This entry collects band gap and mean nearest-neighbour distance for 9 crystals that contain chlorine. The values come from optB86b-vdW calculations carried out in VASP. Mean atomic masses are taken from the chemical formula rather than from the calculations.

| crystal | structure | mean atomic mass (u) | band gap (eV) | mean nearest-neighbour distance (Å) |
|---|---|---|---|---|
| CsTlCl3 | cubic perovskite | 88.7 | 0.000 | 2.97 |
| CdBiClO2 | P2_1/m | 77.8 | 2.943 | 2.27 |
| CsInCl3 | cubic perovskite | 70.8 | 0.000 | 2.92 |
| CsGaCl3 | cubic perovskite | 61.8 | 0.000 | 2.78 |
| TiSnCl6 | Fm-3m | 47.4 | 1.489 | 2.40 |
| MgZr2N3Cl | P4/mmm | 40.6 | 0.000 | 2.22 |
| LiCl | zinc blende | 21.2 | 6.017 | 2.36 |
| LiCl | CsCl type | 21.2 | 4.576 | 2.81 |
| LiCl | wurtzite | 21.2 | 5.984 | 2.36 |

Splitting the table, the 3 crystals that contain lithium give a mean band gap of 5.526 eV, while the others give 0.739 eV. Crystals with a higher mean atomic mass generally have a smaller band gap, though not without exception. Compare CdBiClO2 and MgZr2N3Cl: the mean atomic mass is higher for CdBiClO2 (77.8 u as opposed to 40.6 u), yet the band gap of CdBiClO2 is larger, at 2.943 eV against 0.000 eV.